# Volume per atom and density of crystals that contain oxygen

The table lists the volume per atom and density of 15 crystals that contain oxygen. All values were calculated with PBE+D3(BJ) in VASP 6.6.1.

```
crystal	structure	volume per atom (Å³)	density (g/cm³)
SrO	P6_3/mmc	20.3	4.24
SnPbO2	P4mm	18.6	7.97
BaO2	I4/mmm	16.9	5.53
ZrO	P4/nmm	15.7	5.67
SrHfNbO6	F-43m	14.6	5.75
SiO2	Fddd	13.8	2.41
CaO	rock salt	13.7	3.39
Ba7Ti8O24	P1	13.5	5.46
In2O3	Ia-3	13.4	6.88
BaTiO3	P4mm	13.1	5.93
SnO2	R-3m	12.9	6.47
Nb2O5	C2	11.1	5.66
MnO	rock salt	11.0	5.33
Al2O3	P-6m2	10.3	3.28
SiO2	P-6m2	9.3	3.58
```

The volume per atom does not follow the density in any clear way in these data. To get the density, divide the mean atomic mass (in u) by the volume per atom (in Å³). The factor 1.6605 converts the result to g/cm³. The density is almost equal for ZrO and Nb2O5, at 5.67 g/cm³ and 5.66 g/cm³. The volume per atom is not: 15.7 Å³ for ZrO, 11.1 Å³ for Nb2O5. Among these crystals, the density of SnPbO2 is highest, at 7.97 g/cm³. The density of SiO2 (Fddd) is lowest, at 2.41 g/cm³.